Calculated distance to the site's neighbours and change in volume per atom for 15 point defects in crystals that contain silicon are tabulated here. Method: PBEsol, program: unnamed code.

| crystal | crystal structure | defect | mean distance to neighbours (Å) | change in volume (%) |
|---|---|---|---|---|
| Bi2SiO5 | Cmc2_1 | Se-doped, cell of 32 atoms | 2.197 | 6.1 |
| Si2Ge3SnN8 | Pm | Al-doped, cell of 42 atoms | 1.905 | 1.5 |
| CoSi | CsCl type | Cu-doped, cell of 32 atoms | 2.488 | 0.0 |
| Pt2Si | P-62m | 11.1% Ge | 2.557 | 0.8 |
| Si4Ge3Sn4C5 | Pm | 20% P | 2.275 | 7.3 |
| TaNbWSi6 | P2 | Ga-doped, cell of 36 atoms | 2.827 | 0.5 |
| CoNi2Si6 | Immm | As-doped, cell of 36 atoms | 2.358 | 1.3 |
| Cu2SiS3 | Cc | Sn-doped, cell of 36 atoms | 2.439 | 2.3 |
| PtSi | Pnma | 6.25% Sn | 2.738 | 1.9 |
| Si3Ge4 | Imm2 | 16.7% As | 2.466 | 1.7 |
| NbSi3C4 | P3m1 | N-doped, cell of 32 atoms | 1.954 | -0.6 |
| MgSiO3 | C2/c | Bi-doped, cell of 40 atoms | 2.095 | 4.8 |
| TiSi2 | Cmcm | Sc-doped, cell of 30 atoms | 2.689 | 1.4 |
| ZnSiP2 | I-42d | In-doped, cell of 32 atoms | 2.489 | 2.1 |
| SiGe7 | P3m1 | As-doped, cell of 72 atoms | 2.482 | 0.4 |

No clear link between the change in volume per atom and the distance to the site's neighbours is visible here. The distance to the site's neighbours spans 1.905 Å (Al-doped Si2Ge3SnN8) to 2.827 Å (Ga-doped TaNbWSi6).